## Table: mean nearest-neighbour distance and formation energy of crystals of space group P-3m1

Here we look at 8 crystals of space group P-3m1. For each one the table gives mean nearest-neighbour distance and formation energy, calculated with r2SCAN+D3(BJ) using the unnamed code.

| crystal | mean nearest-neighbour distance (Å) | formation energy (eV/atom) |
|---|---|---|
| Hf2SeS3 | 2.56 | -1.80 |
| ZrTeSe | 2.78 | -1.31 |
| Ta3NbS8 | 2.46 | -1.27 |
| ZrSnS4 | 2.57 | -1.24 |
| ZrSnSe4 | 2.70 | -1.01 |
| ScGaAu2S4 | 2.33 | -1.00 |
| ZrSnTe4 | 2.92 | -0.60 |
| PtSn3S8 | 2.47 | -0.59 |

The mean nearest-neighbour distance is largest for ZrSnTe4 (2.92 Å) and smallest for ScGaAu2S4 (2.33 Å). Put the mean nearest-neighbour distance column next to the formation energy column and no pattern appears. In this set there is no clear link between them. In ZrSnS4 2.57 Å, ZrSnSe4 2.70 Å, ZrSnTe4 2.92 Å, a single element is swapped for the next member of its group. With each swap the mean nearest-neighbour distance goes up.